Below are r2SCAN values of electron affinity and ionisation energy for 6 films that contain nickel, obtained with the unnamed plane-wave code. The underlying crystal structures were obtained by relaxation with PBEsol.

| crystal | crystal structure | film | electron affinity (eV) | ionisation energy (eV) |
|---|---|---|---|---|
| SrNiO2(001) | Cmcm | 7.4 Å | 2.593 | 3.2 |
| ScNiSb(110) | half-Heusler | 19.2 Å | 3.721 | 3.9 |
| CeGaNi2As(100) | I4mm | 4.1 Å | 3.976 | 4.0 |
| NiP2(001) | – | 14 Å, P at the surface | 4.972 | 5.0 |
| NiWO4(001) | P2/c | 9.8 Å | 5.258 | 6.9 |
| TiNiO3(0001) | R-3 | 9.0 Å | 6.311 | 7.7 |

Sorted by ionisation energy, the crystals fall in exactly the same order as sorted by electron affinity.